## Work function, surface energy and band gap of films that contain aluminium

For 18 films that contain aluminium, we calculated the work function, surface energy and band gap with r2SCAN as implemented in VASP.

```
crystal         crystal structure    film  work function (eV)  surface energy (J/m²)  band gap (eV)
Al5CoRu4(101)              P4/mmm  11.6 Å               3.925                  2.782           0.00
Ta2AlC(11-20)            P6_3/mmc   6.1 Å               3.754                  2.898           0.00
AlCuAg(100)                  Imm2   4.5 Å               4.308                  1.412           0.00
HfAl(110)                    Cmcm  12.3 Å               3.205                  2.324           0.00
Al2Cu(11-20)            CdI2 type   7.1 Å               4.315                  1.202           0.00
LaAlSi2(11-20)              P-3m1   4.2 Å               3.801                  1.020           0.00
Ti5AlSb2(101)              I4/mcm   6.9 Å               3.793                  1.702           0.00
Al3Ni2(11-20)               P-3m1   8.0 Å               4.800                  1.887           0.00
Al3Cu2Ag(110)                P2/m   7.1 Å               4.455                  0.776           0.00
Al2CoNi(001)                 P2_1   9.1 Å               4.453                  2.703           0.00
ThAl2(11-20)               P6/mmm  11.0 Å               4.100                  1.539           0.00
CeAl3(111)             Cu3Au type   5.0 Å               3.213                  1.241           0.00
Ti4AlRu5(101)              P4/mmm   6.0 Å               3.557                  3.063           0.00
YAl3Ni(010)                  Pnma   4.0 Å               3.836                  1.579           0.00
SrAlSi(11-20)               P-6m2  10.6 Å               3.677                  0.980           0.00
TiAlCoRu(110)               F-43m   4.2 Å               4.587                  2.581           0.00
AlRu(110)               CsCl type   4.2 Å               4.745                  2.596           0.00
Al3Fe2(001)                I4/mmm  14.2 Å               3.283                  1.251           0.00
```

For these crystals, knowing the surface energy says little about the work function. The highest surface energy in the table belongs to Ti4AlRu5(101), at 3.063 J/m², and the lowest surface energy to Al3Cu2Ag(110), at 0.776 J/m².